# A computational survey of volume per atom and density in crystals of the CsCl type

Using r2SCAN+SOC within the unnamed code, we calculated the volume per atom and density of 11 crystals of the CsCl type. The results are collected in the table. Unlike the other columns, the mean atomic mass is determined by the formula alone and not by the calculations.

| crystal | volume per atom (Å³) | mean atomic mass (u) | density (g/cm³) |
|---|---|---|---|
| CsBr | 40.4 | 106.41 | 4.37 |
| BaZn | 33.9 | 101.36 | 4.96 |
| LaAl | 27.7 | 82.95 | 4.98 |
| LaZn | 26.5 | 102.14 | 6.41 |
| NbMo | 16.7 | 94.43 | 9.40 |
| TaRu | 15.7 | 141.01 | 14.93 |
| TaV | 15.7 | 115.95 | 12.29 |
| LiAu | 14.5 | 101.95 | 11.67 |
| AlIr | 13.4 | 109.60 | 13.58 |
| VRu | 13.3 | 76.01 | 9.48 |
| GaCo | 11.5 | 64.33 | 9.29 |

- The volume per atom ranges from 11.5 Å³ for GaCo to 40.4 Å³ for CsBr.
- A larger volume per atom is, for the most part, accompanied by a lower density.
- A counterexample is given by TaRu and GaCo. With a volume per atom of 15.7 Å³, TaRu exceeds GaCo (11.5 Å³) in this respect, but its density, 14.93 g/cm³, is higher than the 9.29 g/cm³ found for GaCo.
- Density depends on both mean atomic mass and volume per atom. In the case of TaRu and GaCo, the larger volume per atom of TaRu is more than offset by its mean atomic mass of 141.01 u, compared with 64.33 u for GaCo, so that TaRu is the denser of the two.